# Crystals of space group P31m that contain carbon, calculated density, band gap and lattice parameter c

For 6 crystals of space group P31m that contain carbon, the density, band gap and lattice parameter c below were calculated with LDA using CP2K.

```
crystal,density (g/cm³),band gap (eV),c (Å)
Si6GeC5,3.6,1.456,5.23
Si5GeC6,3.8,2.276,5.05
Si5SnC6,4.2,2.349,5.13
Si5GeSn3C9,5.3,0.906,7.92
SiGe5Sn3C9,6.3,1.296,8.06
Ge5SnC6,6.4,2.488,5.32
```

As a rule, the lattice parameter c is larger where the density is higher. Against this, Si5GeC6 has a higher density than Si6GeC5 (3.8 g/cm³ against 3.6 g/cm³) but a smaller lattice parameter c (5.05 Å against 5.23 Å).